# Crystals that contain nickel: Drude plasma energy, formation energy, transverse speed of sound and product of resistivity and mean free path

I ran PBE calculations in VASP for 8 crystals that contain nickel. The table gives the resulting Drude plasma energy, formation energy, transverse speed of sound and product of resistivity and mean free path for each of them.

```
crystal	structure	Drude plasma energy (eV)	formation energy (eV/atom)	transverse speed of sound (km/s)	resistivity × mean free path (×10⁻¹⁶ Ω m²)
FeNi3	Cu3Au type	5.871	-0.0861	3.311	8.5
NiRh3	Cu3Au type	7.287	0.0438	3.322	4.7
Ni3Rh	Cu3Au type	6.102	0.0334	3.050	5.1
CoNiW2	Pmmm	5.429	0.0511	2.814	9.3
Al3Ni2Rh	P4/mmm	5.707	-0.7906	3.485	10.1
AlNiCu	P3m1	5.776	-0.1555	2.811	9.0
TiNi3	Cu3Au type	2.495	-0.4718	3.429	32.6
NiPd	P-3m1	5.612	0.0805	2.215	6.1
```

No crystal in the table has a transverse speed of sound above that of Al3Ni2Rh (3.485 km/s) or below that of NiPd (2.215 km/s). I see a tendency for formation energy and transverse speed of sound to move in opposite directions, with some exceptions. Among the exceptions I count NiRh3 and AlNiCu. Here the crystal with the higher formation energy, NiRh3 (0.0438 eV/atom against −0.1555 eV/atom), has the higher transverse speed of sound (3.322 km/s against 2.811 km/s).